### Calculated band gaps of crystals that contain phosphorus

For 7 crystals that contain phosphorus, the band gaps below were calculated with vdW-DF in SIESTA. The structures had been relaxed beforehand with a different method, PBE+D3(BJ). The formula alone fixes the mean atomic mass, so it is not a result of the calculations.

| crystal | mean atomic mass (u) | band gap (eV) |
|---|---|---|
| YPTe2Se2 (P-6m2) | 89 | 0.000 |
| AlB6P7 (Fmm2) | 22 | 0.000 |
| ScCuPCl (R3m) | 44 | 0.000 |
| B4PN3 (P-6m2) | 15 | 0.156 |
| Ga4PN3 (P-6m2) | 44 | 0.257 |
| Al4PN3 (P-6m2) | 23 | 1.135 |
| Pd3P2S8 (P-3m1) | 49 | 1.409 |

Sorting by mean atomic mass does not sort the crystals by band gap in any clear way. Across B4PN3 0.156 eV, Al4PN3 1.135 eV, Ga4PN3 0.257 eV, where one element moves down its group, the band gap shows no steady trend.